Given below are volume per atom and density of 12 crystals of the NiAs type, as calculated with OFR2 using VASP. The mean atomic mass is not a calculated result. It follows from the formula.

<table>
<tr><th>crystal</th><th>volume per atom (Å³)</th><th>mean atomic mass (u)</th><th>density (g/cm³)</th></tr>
<tr><td>PbTe</td><td>34.116</td><td>167</td><td>8.148</td></tr>
<tr><td>AuSn</td><td>22.571</td><td>158</td><td>11.612</td></tr>
<tr><td>ZrTe</td><td>23.532</td><td>109</td><td>7.721</td></tr>
<tr><td>HfS</td><td>16.624</td><td>105</td><td>10.516</td></tr>
<tr><td>ZnTe</td><td>22.954</td><td>96</td><td>6.980</td></tr>
<tr><td>MgTe</td><td>25.474</td><td>76</td><td>4.951</td></tr>
<tr><td>AlSb</td><td>23.081</td><td>74</td><td>5.351</td></tr>
<tr><td>BeTe</td><td>19.069</td><td>68</td><td>5.948</td></tr>
<tr><td>NbS</td><td>15.381</td><td>62</td><td>6.746</td></tr>
<tr><td>TiGe</td><td>17.608</td><td>60</td><td>5.682</td></tr>
<tr><td>AlAs</td><td>18.009</td><td>51</td><td>4.698</td></tr>
<tr><td>AlP</td><td>15.982</td><td>29</td><td>3.011</td></tr>
</table>

A higher mean atomic mass mostly goes with a larger volume per atom here. The trend is not followed by AuSn and MgTe. The mean atomic mass of AuSn is higher (158 u, against 76 u for MgTe), while the volume per atom of AuSn, at 22.571 Å³, is smaller than the 25.474 Å³ of MgTe.

Another exception is given by HfS and AlSb. The mean atomic mass of HfS is higher, at 105 u against 74 u, but its volume per atom of 16.624 Å³ is smaller than that of AlSb, which is 23.081 Å³. The 5 crystals that contain tellurium have a mean volume per atom of 25.029 Å³, the others a mean of 18.465 Å³.